# Computed outward shift of the neighbours and maximum shift of a host atom for point defects in crystals that contain selenium

The 9 point defects in crystals that contain selenium in the table below were calculated with PET-OMAD-S in UPET, and for each we give the outward shift of the neighbours and maximum shift of a host atom.

\begin{tabular}{lrrrr}
\hline
crystal & crystal structure & defect & mean outward shift of neighbours (Å) & max. shift of a host atom (Å) \\
\hline
Zn3Cd3Se5S & P3m1 & Se vacancy (site 4 of 5), cell of 35 atoms & -0.573 & 0.75 \\
ZnCd3SeS3 & P3m1 & S vacancy (site 2 of 3), cell of 31 atoms & -0.250 & 0.69 \\
Cd2SeS & P3m1 & Se vacancy, cell of 35 atoms & -0.289 & 0.65 \\
GeSb2Te2Se2 & – & Ge-on-Se antisite (next to 3 Sb), sheet, cell of 28 atoms & -0.131 & 0.24 \\
CdSnTeSe & R3m & Sn-on-Te antisite, cell of 28 atoms & -0.049 & 0.21 \\
GaCuSe2 & I-42d & Ga vacancy, cell of 31 atoms & -0.183 & 0.18 \\
Pb2TeSe & P4mm & Pb vacancy (next to 2 Se and 4 Te), cell of 31 atoms & -0.016 & 0.16 \\
ZrHfTiSe6 & – & Zr vacancy, sheet, cell of 35 atoms & -0.071 & 0.11 \\
Cd4SeS3 & P3m1 & Se-on-S antisite (site 2 of 3), cell of 32 atoms & 0.079 & 0.10 \\
\hline
\end{tabular}

As a rule, though not a strict one, the maximum shift of a host atom decreases as the outward shift of the neighbours increases. The trend does not hold for the S vacancy in ZnCd3SeS3 and the Se vacancy in Cd2SeS. Although the outward shift of the neighbours of the S vacancy in ZnCd3SeS3 is larger (−0.250 Å versus −0.289 Å), its maximum shift of a host atom (0.69 Å) is larger than that of the Se vacancy in Cd2SeS (0.65 Å). Averaged over the 4 crystals that contain sulfur, the maximum shift of a host atom is 0.55 Å. For the remaining crystals it is 0.18 Å.